## The transverse speed of sound, Poisson's ratio and density of crystals of three elements

The table below lists the transverse speed of sound, Poisson's ratio and density of 13 crystals of three elements, all calculated with PET-OMAD-S in UPET 0.3.1.

| crystal | transverse speed of sound (km/s) | Poisson's ratio | density (g/cm³) |
|---|---|---|---|
| Si2SnC3 (Cmc2_1) | 5.246 | 0.206 | 4.896 |
| Ta2MoB6 (R-3m) | 4.031 | 0.232 | 10.835 |
| HfWN2 (C2/m) | 3.417 | 0.252 | 14.970 |
| HfMoSi4 (Cmme) | 3.576 | 0.254 | 7.356 |
| Ta3Nb5N8 (Imm2) | 3.991 | 0.254 | 11.125 |
| Na8Se3S (Pm-3m) | 2.438 | 0.264 | 2.484 |
| Si4SnC (P1) | 3.766 | 0.272 | 3.746 |
| BaAl2Ga2 (Cmm2) | 2.324 | 0.275 | 4.938 |
| LiGaSe2 (R3m) | 1.896 | 0.312 | 4.250 |
| Ti4Be3Ru (Im-3m) | 3.450 | 0.316 | 5.098 |
| LiSnSb (Cmc2_1) | 1.601 | 0.325 | 5.631 |
| TiTaRu2 (Heusler) | 2.522 | 0.351 | 12.055 |
| HfMoSi (P3m1) | 1.992 | 0.380 | 9.642 |

The Poisson's ratio tends to run against the transverse speed of sound. Crystals whose transverse speed of sound is higher mostly show a lower Poisson's ratio, though not in every case. Si4SnC is an exception: its transverse speed of sound is higher than that of HfWN2 (3.766 km/s against 3.417 km/s), yet its Poisson's ratio is higher, 0.272 against 0.252. Ti4Be3Ru and Na8Se3S also do not follow the tendency. With 3.450 km/s, the transverse speed of sound of Ti4Be3Ru is higher than the 2.438 km/s of Na8Se3S, while the Poisson's ratio of Ti4Be3Ru, 0.316, is higher than that of Na8Se3S, 0.264. Of all the crystals in the table, Si2SnC3 has the highest transverse speed of sound, 5.246 km/s, and LiSnSb the lowest, 1.601 km/s.